Films with (001) faces and their electron affinity, mean nearest-neighbour distance, surface energy and band gap

The table lists 12 films with (001) faces. For each crystal it gives the electron affinity, mean nearest-neighbour distance, surface energy and band gap. All values were calculated with r2SCAN in VASP 6.6.1.

```
crystal         crystal structure    film  electron affinity (eV)  mean nearest-neighbour distance (Å)  surface energy (J/m²)  band gap (eV)
CsGaS2(001)                  C2/c  11.0 Å                   2.290                                 2.56                  0.437           3.23
CaSe(001)               rock salt  11.8 Å                   2.337                                 2.94                  0.446           2.68
MgSe(001)               rock salt  16.3 Å                   3.004                                 2.69                  0.400           2.52
YWN3(001)                    C2/c   5.8 Å                   3.417                                 1.94                  1.456           2.01
InAs(001)                    Pa-3   3.7 Å                   3.566                                 2.59                  0.316           1.98
In2AsP(001)                 P2_13   3.7 Å                   3.572                                 2.52                  0.341           2.05
TaInO4(001)                  P2/c   7.8 Å                   3.691                                 1.94                  1.576           3.17
Sc2TaNbO8(001)               Immm   6.8 Å                   3.866                                 1.97                  0.505           3.47
Al2Ge2O7(001)                C2/c  13.7 Å                   4.087                                 1.74                  1.458           4.12
CdO(001)                rock salt  16.5 Å                   4.839                                 2.36                  0.764           0.16
LuVO4(001)                 I4_1/a  11.0 Å                   4.849                                 1.81                  0.862           2.90
AgReO4(001)                I4_1/a   5.7 Å                   5.089                                 1.86                  0.268           2.23
```

The electron affinity ranges from 2.290 eV to 5.089 eV. The low end is CsGaS2(001). The high end is AgReO4(001). Crystals with a larger electron affinity mostly have a smaller mean nearest-neighbour distance. This is a tendency, not a strict rule.

An exception: CdO(001) has an electron affinity of 4.839 eV, above the 3.417 eV of YWN3(001). Its mean nearest-neighbour distance, 2.36 Å, is larger than the 1.94 Å of YWN3(001). MgSe(001) and CsGaS2(001) are also an exception. MgSe(001) has the larger electron affinity, with 3.004 eV against 2.290 eV. Yet its mean nearest-neighbour distance is larger, with 2.69 Å against 2.56 Å. The mean electron affinity is 4.404 eV for the 6 crystals that contain oxygen. It is 3.031 eV for the others.